Transverse speed of sound, mean nearest-neighbour distance and Poisson's ratio across crystals of 5 elements

This memo reports transverse speed of sound, mean nearest-neighbour distance and Poisson's ratio for 11 crystals of 5 elements. All values come from SevenNet-l3i5 calculations in SevenNet 0.13.0.

| crystal | transverse speed of sound (km/s) | mean nearest-neighbour distance (Å) | Poisson's ratio |
|---|---|---|---|
| Zr3Mn3Ir3Si2Ge (Imm2) | 1.78 | 2.634 | 0.4117 |
| VNi2Pd3SiGe2 (Pm) | 2.13 | 2.429 | 0.3946 |
| ZrHfTiGeO8 (P2) | 2.83 | 1.943 | 0.3835 |
| ZnGa2In2CuO8 (Pm) | 2.70 | 2.002 | 0.3606 |
| MgZn2Si2GeP6 (Cm) | 2.61 | 2.289 | 0.3385 |
| ZrHfSiGeO8 (P2) | 3.58 | 1.800 | 0.3278 |
| TaWMoAsP2 (Cm) | 2.63 | 2.487 | 0.3239 |
| Cr2FeCoMo2B4 (P2/m) | 3.91 | 2.079 | 0.3126 |
| HfSiGeSnO8 (Pmmm) | 3.88 | 1.943 | 0.2956 |
| MgSc3ZnAlO8 (R3m) | 4.30 | 2.006 | 0.2921 |
| HfSiGe2N4O2 (P1) | 2.96 | 1.766 | 0.2722 |

In general, where the transverse speed of sound is higher, the Poisson's ratio is lower. Cr2FeCoMo2B4 and HfSiGe2N4O2 go the other way. Cr2FeCoMo2B4 has the higher transverse speed of sound, 3.91 km/s against 2.96 km/s, and still its Poisson's ratio is higher, 0.3126 against 0.2722. Splitting the table, the 6 crystals that contain oxygen give a mean transverse speed of sound of 3.38 km/s, the remaining ones 2.61 km/s. At 4.30 km/s, the transverse speed of sound of MgSc3ZnAlO8 is the highest in the set. Zr3Mn3Ir3Si2Ge has the lowest, 1.78 km/s.